The data set covers 9 point defects in crystals that contain germanium. For each of them the table gives the distance to the site's neighbours and maximum atomic spin moment, calculated with PBE in GPAW.

| crystal | crystal structure | defect | mean distance to neighbours (Å) | max. spin moment of an atom (μB) |
|---|---|---|---|---|
| Ge2N2O | Cmc2_1 | 25% H | 1.7763 | 0.109 |
| Si2GeN4 | P2_1/m | 6.25% C | 1.8248 | 0.226 |
| BaGeF6 | R-3m | B-doped, +1.6% biaxial strain in the (0001) plane, cell of 32 atoms | 1.9135 | 0.283 |
| ZnGeO3 | R-3 | Al-doped, cell of 40 atoms | 1.9389 | 0.051 |
| KAgGeF6 | F-43m | Sb-doped, cell of 36 atoms | 2.0545 | 0.200 |
| Mn3Co3Ge2 | Amm2 | 25% Zn | 2.5724 | 1.985 |
| GeSe2 | Fdd2 | 16.7% Sb | 2.7316 | 0.141 |
| MnNiGe | P6_3/mmc | 25% Au | 2.9047 | 3.503 |
| Ca2Ge | I4/mmm | Na-doped, +1.5% biaxial strain in the (001) plane, cell of 24 atoms | 3.2022 | 0.037 |

Of all the crystals here, MnNiGe with 25% Au has the largest maximum atomic spin moment (3.503 μB) and Na-doped Ca2Ge the smallest maximum atomic spin moment (0.037 μB). I could not find a clear link between the maximum atomic spin moment and the distance to the site's neighbours in these data.